# Point defects in crystals that contain tellurium, calculated distance to the site's neighbours and change in volume per atom

The table lists the distance to the site's neighbours and change in volume per atom of 11 point defects in crystals that contain tellurium, calculated with LDA in the unnamed code.

```
crystal,crystal structure,defect,mean distance to neighbours (Å),change in volume (%)
Pb3TeSe2,C2/m,8.33% As,2.951,-0.627
PbTe,rock salt,"Sb-doped, cell of 32 atoms",3.112,-0.929
CdPbTe2,R-3m,"Sb-doped, cell of 28 atoms",3.079,-0.528
ZnCdTeSe,R3m,"Ga-doped, cell of 28 atoms",2.653,1.326
AlAgTe2,I-42d,"In-doped, cell of 40 atoms",2.767,0.956
Ga3InTeSe3,P3m1,"Sn-doped, cell of 32 atoms",2.630,1.226
Cr5Te8,C2/m,"Mn-doped, cell of 26 atoms",2.667,-0.297
Mg2ZnCd2HgTe6,C2,25% In,2.865,1.487
Hg8Te2Se3S3,P3m1,"Br-doped, cell of 48 atoms",2.931,0.972
InTe,I4/mmm,"6.25% P, +1% biaxial strain in the (001) plane",2.812,-0.753
La7PdRuTe2,Cm,16.7% Cl,3.157,-1.458
```

The change in volume per atom ranges from −1.458 % for La7PdRuTe2 with 16.7% Cl to 1.487 % for Mg2ZnCd2HgTe6 with 25% In. A larger distance to the site's neighbours tends to go with a smaller change in volume per atom.

Mg2ZnCd2HgTe6 with 25% In is an exception: its distance to the site's neighbours is larger than that of Mn-doped Cr5Te8 (2.865 Å against 2.667 Å), yet its change in volume per atom is larger (1.487 % against −0.297 %). The same reversal holds for Sb-doped CdPbTe2 relative to InTe with 6.25% P: a larger distance to the site's neighbours (3.079 Å against 2.812 Å) together with a larger change in volume per atom (−0.528 % against −0.753 %). The change in volume per atom averages −0.695 % among the 3 crystals that contain lead and 0.432 % among the others. Pb3TeSe2 with 8.33% As and Br-doped Hg8Te2Se3S3 have nearly the same distance to the site's neighbours (2.951 Å and 2.931 Å) but clearly different change in volume per atom (−0.627 % and 0.972 %).